# Films with (010) faces: calculated net spin moment per atom, density of states near the Fermi level, work function and surface energy

The table below lists the net spin moment per atom, density of states near the Fermi level, work function and surface energy of 8 films with (010) faces, as calculated with PBEsol in SIESTA.

| crystal | crystal structure | film | net moment per atom (μB) | DOS within 0.2 eV of the Fermi level (states/eV per atom) | work function (eV) | surface energy (J/m²) |
|---|---|---|---|---|---|---|
| Fe3NiSi2(010) | Amm2 | 7.8 Å | 1.001 | 0.69 | 4.64 | 1.9 |
| Sr3Fe2O5(010) | Immm | 5.7 Å | 0.698 | 0.41 | 2.14 | 1.2 |
| Ni3Pd(010) | P2_1/m | 7.2 Å | 0.616 | 1.72 | 4.84 | 2.5 |
| Ni2Pd(010) | Immm | 8.8 Å | 0.610 | 1.69 | 4.71 | 2.6 |
| TaVO4(010) | Cmmm | 6.7 Å | 0.333 | 0.47 | 4.42 | 0.6 |
| HfVO4(010) | Cmmm | 6.6 Å | 0.167 | 0.30 | 4.96 | 0.6 |
| ZrVSe4(010) | Pc | 6.3 Å | 0.167 | 0.52 | 5.23 | 0.8 |
| FeB4(010) | Pnnm | 5.3 Å | 0.091 | 0.43 | 5.90 | 4.3 |

The data indicate that net spin moment per atom and work function tend to move in opposite directions. A larger net spin moment per atom is mostly accompanied by a smaller work function. This does not hold for Ni3Pd(010) and TaVO4(010). The net spin moment per atom is 0.616 μB for Ni3Pd(010) and 0.333 μB for TaVO4(010), whereas the work function is 4.84 eV for Ni3Pd(010) and 4.42 eV for TaVO4(010), so that the work function of Ni3Pd(010) is larger. The largest work function in the table belongs to FeB4(010) (5.90 eV). The smallest belongs to Sr3Fe2O5(010) (2.14 eV). Separating the 3 crystals that contain oxygen from the rest gives mean work functions of 3.84 eV and 5.06 eV, respectively.